Calculated values of Debye temperature and mean nearest-neighbour distance are given below for 8 crystals of space group Cm. All were obtained with PET-OMAD-S in UPET 0.3.1.

\begin{tabular}{lrr}
\hline
crystal & elastic Debye temperature (K) & mean nearest-neighbour distance (Å) \\
\hline
Pb4IBr7 & 100.6 & 3.022 \\
Bi3SbTe3Se3 & 160.9 & 2.931 \\
Be3Cd5Te8 & 195.6 & 2.579 \\
Mg6SbAs3 & 266.1 & 2.677 \\
Ta3NbCN3 & 311.4 & 2.016 \\
Ca2AsP5 & 323.4 & 2.392 \\
Si2Ge2C & 509.5 & 2.127 \\
Zr2HfN3 & 568.0 & 2.250 \\
\hline
\end{tabular}

The mean nearest-neighbour distance and the Debye temperature tend to move in opposite directions, a larger mean nearest-neighbour distance usually being accompanied by a lower Debye temperature. One departure from this is found for Zr2HfN3 compared with Ta3NbCN3. The mean nearest-neighbour distance is larger for Zr2HfN3 (2.250 Å against 2.016 Å), but the Debye temperature is higher (568.0 K against 311.4 K).